Each row of the table is one of 8 point defects in crystals that contain sulfur, and the columns give the distance to the site's neighbours, change in volume per atom and density of states near the Fermi level. These values were obtained by calculation with PBEsol in VASP.

```
crystal    crystal structure                      defect  mean distance to neighbours (Å)  change in volume (%)  DOS within 0.4 eV of the Fermi level (states/eV per atom)
MnCu2SnS4              I-42m                      25% Pd                            2.358                   0.5                                                       0.33
CuS                 P6_3/mmc  Se-doped, cell of 36 atoms                            2.328                   1.1                                                       0.31
YS                 rock salt  Cl-doped, cell of 32 atoms                            2.846                   0.2                                                       0.46
Cu3AsS4                P-43m  Se-doped, cell of 32 atoms                            2.388                   1.1                                                       0.39
NiS                NiAs type                    5.56% Cu                            2.424                   0.7                                                       0.70
TiWCS                  P-6m2  Ta-doped, cell of 32 atoms                            2.177                   0.4                                                       0.43
IrS2                    Pa-3                      25% Sb                            2.690                  11.4                                                       0.52
NbS                NiAs type  Te-doped, cell of 36 atoms                            2.730                   2.4                                                       0.62
```

Knowing the change in volume per atom of a crystal in this table tells you little about its density of states near the Fermi level. Start by finding the ends of the range. IrS2 with 25% Sb has the largest change in volume per atom in the table, 11.4 %, and Cl-doped YS has the smallest change in volume per atom, 0.2 %.